## Calculated net spin moment per atom and surface energy of films that contain chromium

Listed here are the net spin moment per atom and surface energy of 13 films that contain chromium. Each value was computed with PBEsol in the unnamed plane-wave code.

| crystal | crystal structure | film | net moment per atom (μB) | surface energy (J/m²) |
|---|---|---|---|---|
| CrNi3(11-20) | P-6m2 | 3.7 Å | 0.4 | 2.8 |
| Ti3Cr2N5(100) | C2/m | 4.3 Å | 0.1 | 2.8 |
| CrCoSi2(001) | P2_1 | 13.6 Å | 0.3 | 2.5 |
| CrW2MoN4(010) | Cm | 4.2 Å | 0.1 | 2.5 |
| CrB2(10-11) | P6/mmm | 3.9 Å | 0.2 | 2.1 |
| TaCrN2(010) | Cm | 6.2 Å | 0.2 | 1.5 |
| TaCrO4(110) | I4_1md | 4.6 Å | 0.5 | 1.3 |
| TiCrSb2(10-10) | P-3m1 | 7.0 Å | 0.7 | 1.3 |
| CrAg2O2(10-10) | P-3m1 | 7.6 Å | 0.5 | 1.2 |
| CrTe(11-20) | NiAs type | 10.1 Å | 1.7 | 0.7 |
| NaCrS2(11-20) | R-3m | 3.5 Å | 0.8 | 0.6 |
| TiCr2S4(001) | C2/m | 15.8 Å | 0.5 | 0.4 |
| CsCrS2(11-20) | R-3m | 3.7 Å | 0.8 | 0.2 |

Averaged over the 3 crystals that contain nitrogen, the net spin moment per atom is 0.1 μB. For the others it is 0.6 μB. Crystals with a higher surface energy mostly have a smaller net spin moment per atom. Compare CrNi3(11-20) and CrB2(10-11). The surface energy is higher for CrNi3(11-20) (2.8 J/m²) than for CrB2(10-11) (2.1 J/m²). The net spin moment per atom is larger for CrNi3(11-20) (0.4 μB) than for CrB2(10-11) (0.2 μB).